Maximum zone-centre phonon frequency without LO shift and mean nearest-neighbour distance across crystals of space group P-3m1

Here 12 crystals of space group P-3m1 appear with their maximum zone-centre phonon frequency without LO shift and mean nearest-neighbour distance, each computed with SevenNet-l3i5 using SevenNet 0.13.0.

```
crystal     max. phonon at Γ, no LO shift (cm⁻¹)  mean nearest-neighbour distance (Å)
MnCdS2                                    242.37                                 2.66
TaNbC2                                    549.51                                 2.28
Ge3Sn                                     218.87                                 2.54
Sc2GaInO6                                 599.39                                 2.09
Li3Ta2NbO9                                958.59                                 2.07
Ga2O3                                     543.53                                 1.97
Mg2ZrHfSi2                                326.45                                 2.74
Hf3Zn2Au                                  150.92                                 2.89
Cr3NiAs4                                  243.65                                 2.49
K3Ta2NbO9                                 847.40                                 2.18
Ni2Pd                                     279.43                                 2.52
Na3Ta2NbO9                                903.80                                 2.16
```

The mean nearest-neighbour distance ranges from 1.97 Å for Ga2O3 to 2.89 Å for Hf3Zn2Au. Crystals with a higher maximum zone-centre phonon frequency without LO shift mostly have a smaller mean nearest-neighbour distance. Compare K3Ta2NbO9 with Ga2O3: K3Ta2NbO9 has the higher maximum zone-centre phonon frequency without LO shift (847.40 cm⁻¹ versus 543.53 cm⁻¹) but the larger mean nearest-neighbour distance (2.18 Å versus 1.97 Å). The mean nearest-neighbour distance increases steadily along Li3Ta2NbO9 2.07 Å, Na3Ta2NbO9 2.16 Å, K3Ta2NbO9 2.18 Å, where only one element moves down its group. These results say nothing about whether every crystal here can actually be made. Some are known only from calculations.